**Films with (11-20) faces: surface energy and mean nearest-neighbour distance**

The table below contains 12 films with (11-20) faces. For each of them it gives the surface energy and mean nearest-neighbour distance, which were calculated with r2SCAN+D3(BJ) using the unnamed plane-wave code.

```
crystal,crystal structure,film,surface energy (J/m²),mean nearest-neighbour distance (Å)
ScGaCu2O4(11-20),P-3m1,6.2 Å,1.2,1.85
LiTaO3(11-20),R3c,5.1 Å,1.4,1.86
ScInCu2O4(11-20),P-3m1,6.5 Å,1.3,1.87
ZnAlInO4(11-20),R3m,8.2 Å,1.5,1.90
CaRu2O6(11-20),P-31m,7.8 Å,1.1,1.90
InBiO3(11-20),R3c,11.7 Å,1.3,2.12
Zn2BeTeSe2(11-20),P3m1,4.0 Å,0.5,2.29
Zn2SeS(11-20),P3m1,7.8 Å,0.6,2.31
Al2SbP(11-20),R3m,10.3 Å,0.8,2.42
MoSi2(11-20),P6_222,3.8 Å,2.6,2.47
GaHgSbTe(11-20),R3m,4.4 Å,0.4,2.64
Ag(11-20),P6_3/mmc,7.2 Å,1.4,2.81
```

Of all crystals in the table, MoSi2(11-20) has the highest surface energy (2.6 J/m²) and GaHgSbTe(11-20) the lowest (0.4 J/m²). The surface energy does not follow the mean nearest-neighbour distance in any clear way here.